This table gives calculated values of the change in volume per atom and distance to the site's neighbours for 9 point defects in crystals that contain titanium. The calculations used r2SCAN and were carried out in VASP.

| crystal | crystal structure | defect | change in volume (%) | mean distance to neighbours (Å) |
|---|---|---|---|---|
| TiN | rock salt | B-doped, cell of 32 atoms | 1.030 | 2.127 |
| Ti2InC | P6_3/mmc | 12.5% Ag | -0.549 | 3.069 |
| ZrTi2N3 | P-3m1 | Hf-doped, cell of 24 atoms | -0.323 | 2.215 |
| Ti2InN | P6_3/mmc | Sn-doped, cell of 32 atoms | -0.136 | 3.015 |
| Ba2TiSnO6 | Fm-3m | Hf-doped, cell of 40 atoms | 0.220 | 2.082 |
| Na2TiCuS4 | P-6m2 | 25% Cl | 2.143 | 2.375 |
| TiAlRu2 | Heusler | 25% Nb | 2.179 | 2.643 |
| Ti4CN3 | R-3m | B-doped, cell of 32 atoms | 0.702 | 2.157 |
| Ti2CN | R-3m | S-doped, cell of 28 atoms | 4.090 | 2.335 |

In the present set, the distance to the site's neighbours offers no clear indication of the change in volume per atom.